Films that contain sulfur, calculated electron affinity, ionisation energy and minimum direct gap

Values of electron affinity, ionisation energy and minimum direct gap for 7 films that contain sulfur follow. They were calculated with HSE03 in VASP. Structures were relaxed beforehand with PBE.

```
crystal         crystal structure                   film  electron affinity (eV)  ionisation energy (eV)  minimum direct gap (eV)
CdZnS2(11-20)                 R3m                  6.0 Å                     3.7                     6.5                     2.83
CdS(11-20)                      –  8 Å, S at the surface                     4.0                     6.6                     2.62
NaBiS2(100)                  Fdd2                  8.1 Å                     3.0                     5.3                     2.44
Ge2TeS(010)                    Cm                  8.1 Å                     3.9                     5.2                     1.46
Sc2CS(11-20)                 P3m1                  5.7 Å                     2.2                     3.7                     1.45
CdBiS2Br(100)                C2/m                 13.2 Å                     4.2                     5.5                     1.44
Pb3Te2S(10-10)              P-3m1                 11.7 Å                     4.1                     4.9                     0.82
```

Ionisation energy and minimum direct gap tend to rise together. The trend does not hold for CdBiS2Br(100) and Ge2TeS(010). CdBiS2Br(100) has the higher ionisation energy, 5.5 eV against 5.2 eV, but its minimum direct gap is smaller, 1.44 eV against 1.46 eV. At 2.83 eV, the minimum direct gap of CdZnS2(11-20) is the largest minimum direct gap in the table. At 0.82 eV, that of Pb3Te2S(10-10) is the smallest minimum direct gap. The 3 crystals that contain cadmium have a mean minimum direct gap of 2.30 eV, the others one of 1.54 eV. For NaBiS2(100) the ionisation energy is 5.3 eV and the minimum direct gap 2.44 eV, for Ge2TeS(010) they are 5.2 eV and 1.46 eV. Similar ionisation energy, clearly different minimum direct gap.